# Crystals that contain phosphorus: effective electron mass, effective hole mass and band gap

The effective electron mass, effective hole mass and band gap of 7 crystals that contain phosphorus follow. They were calculated with Quantum ESPRESSO 7.5, using WC.

| crystal | structure | electron mass (mₑ) | hole mass (mₑ) | band gap (eV) |
|---|---|---|---|---|
| Al2PN | Pmc2_1 | 0.24 | 0.44 | 0.5 |
| InP | zinc blende | 0.04 | 0.10 | 0.5 |
| GaInP2 | P3m1 | 0.18 | 0.19 | 0.6 |
| B2PN | Pmc2_1 | 0.38 | 0.28 | 0.8 |
| AlP | zinc blende | 0.31 | 0.34 | 1.4 |
| Al3InP4 | P-43m | 0.47 | 0.35 | 1.6 |
| B6P | R-3m | 0.37 | 0.72 | 2.4 |

There is a positive tendency. Where the effective electron mass is larger, the band gap is mostly larger too. Compare Al2PN and GaInP2. The effective electron mass of Al2PN is larger: 0.24 mₑ against 0.18 mₑ. But its band gap is smaller: 0.5 eV against 0.6 eV.

WC usually gives band gaps below the measured ones.